## Table of lattice parameter a and density, crystals of space group R3m that contain nitrogen

This table holds calculated lattice parameter a and density for 9 crystals of space group R3m that contain nitrogen. The method was optB88-vdW, and the program was CP2K 2026.2. The mean atomic mass was not computed in these runs. It is set by the composition.

| crystal | a (Å) | density (g/cm³) | mean atomic mass (u) |
|---|---|---|---|
| NbSbN2Cl2 | 3.56 | 4.849 | 52.3 |
| ZnSnN2 | 3.44 | 6.181 | 53.0 |
| ZnGeN2 | 3.24 | 5.698 | 41.5 |
| HfTaCN | 3.18 | 14.033 | 96.4 |
| GaAlN2 | 3.17 | 4.604 | 31.2 |
| TaNbCN | 3.15 | 11.231 | 75.0 |
| ZnSiN2 | 3.09 | 4.664 | 30.4 |
| B2PN | 2.92 | 3.103 | 16.7 |
| InB4N5 | 2.62 | 4.859 | 22.8 |

A larger lattice parameter a usually goes with a higher mean atomic mass in this table. Compare NbSbN2Cl2 and HfTaCN. NbSbN2Cl2 has the larger lattice parameter a, 3.56 Å against 3.18 Å. Its mean atomic mass, 52.3 u, is still lower than the 96.4 u of HfTaCN.

One more exception concerns ZnGeN2 and TaNbCN. The lattice parameter a is 3.24 Å for ZnGeN2 and 3.15 Å for TaNbCN, so it is larger for ZnGeN2. The mean atomic mass is 41.5 u for ZnGeN2 and 75.0 u for TaNbCN. So ZnGeN2 has the lower mean atomic mass here as well. The lattice parameter a spans from 2.62 Å for InB4N5 to 3.56 Å for NbSbN2Cl2.